**Mean nearest-neighbour distance and transverse speed of sound of crystals that contain zirconium**

Using the unnamed code with r2SCAN, we calculated the mean nearest-neighbour distance and transverse speed of sound of 13 crystals that contain zirconium. The table summarises these values.

| crystal | structure | mean nearest-neighbour distance (Å) | transverse speed of sound (km/s) |
|---|---|---|---|
| Zr2RuB | P6_3/mmc | 2.491 | 2.42 |
| BaZrS3 | Pnma | 2.659 | 2.65 |
| ZrMoSi2 | R-3m | 2.551 | 3.03 |
| Zr6TeSe5 | P-62m | 2.750 | 3.08 |
| ZrSe | NiAs type | 2.754 | 3.19 |
| Zr2RuN | P6_3/mmc | 2.412 | 3.28 |
| ZrAl2W3C2 | P3m1 | 2.301 | 3.37 |
| ZrNiGe | half-Heusler | 2.536 | 3.46 |
| La2ZrHfO7 | Imma | 2.160 | 3.63 |
| ZrTi3Ni4Ge4 | P-43m | 2.444 | 3.65 |
| Zr2HfTaN4 | P-6m2 | 2.242 | 3.96 |
| ZrN | rock salt | 2.293 | 4.70 |
| ZrSi3O8 | P2/m | 1.813 | 6.03 |

There is a general tendency for the mean nearest-neighbour distance to be smaller in crystals whose transverse speed of sound is higher. An exception appears with ZrSe and Zr2RuB. The mean nearest-neighbour distance of ZrSe is larger (2.754 Å, against 2.491 Å for Zr2RuB), even though ZrSe has the higher transverse speed of sound (3.19 km/s, against 2.42 km/s). Among these crystals, ZrSe has the largest mean nearest-neighbour distance, at 2.754 Å, and ZrSi3O8 the smallest mean nearest-neighbour distance, at 1.813 Å.